What follows is a table of 7 crystals that contain sulfur together with their mean nearest-neighbour distance, Young's modulus, Poisson's ratio and transverse speed of sound, each value calculated with PBE+D3(BJ) in CP2K.

| crystal | mean nearest-neighbour distance (Å) | Young's modulus (GPa) | Poisson's ratio | transverse speed of sound (km/s) |
|---|---|---|---|---|
| AgS (zinc blende) | 2.4386 | 5.9 | 0.485 | 0.619 |
| Cd4TeSe2S (P3m1) | 2.6439 | 29.8 | 0.395 | 1.408 |
| CdS (NiAs type) | 2.7418 | 42.6 | 0.406 | 1.614 |
| CdS (zinc blende) | 2.5514 | 43.5 | 0.378 | 1.821 |
| CdS (wurtzite) | 2.5511 | 42.9 | 0.376 | 1.824 |
| SnSeS (Imma) | 2.6524 | 61.3 | 0.234 | 2.221 |
| ZnS (wurtzite) | 2.3327 | 84.8 | 0.314 | 2.795 |

Within this set of crystals, the transverse speed of sound does not depend on the mean nearest-neighbour distance in any evident manner. The largest mean nearest-neighbour distance in this set belongs to CdS (NiAs type) (2.7418 Å), and the smallest mean nearest-neighbour distance belongs to ZnS (2.3327 Å).